Calculated values of the Young's modulus, longitudinal speed of sound and transverse speed of sound are reported here for 9 crystals that contain oxygen. All calculations were carried out in MACE 0.3.16 at the MACE-MPA-0 level.

| crystal | structure | Young's modulus (GPa) | longitudinal speed of sound (km/s) | transverse speed of sound (km/s) |
|---|---|---|---|---|
| Mg5CuO6 | Cmmm | 241 | 8.422 | 4.90 |
| La2ScGaO6 | P4/mmm | 231 | 6.763 | 3.77 |
| Na4TiSnO6 | C2 | 131 | 6.146 | 3.60 |
| SnO2 | rutile | 218 | 6.558 | 3.56 |
| TiSiO4 | Pmc2_1 | 40 | 4.309 | 3.05 |
| LiInPb2O6 | P-31m | 137 | 4.906 | 2.59 |
| ZnIn2GeO6 | P-6m2 | 107 | 5.208 | 2.55 |
| Ge2SnO6 | C2 | 41 | 3.377 | 1.99 |
| MgCu7O8 | Pm | 47 | 5.108 | 1.75 |

The lowest Young's modulus was calculated for TiSiO4 and the highest for Mg5CuO6, with values of 40 GPa and 241 GPa respectively. Where the longitudinal speed of sound is higher, the Young's modulus is mostly higher too. One exception is given by ZnIn2GeO6, whose longitudinal speed of sound (5.208 km/s) is higher than that of LiInPb2O6 (4.906 km/s) while its Young's modulus (107 GPa) is lower than that of LiInPb2O6 (137 GPa).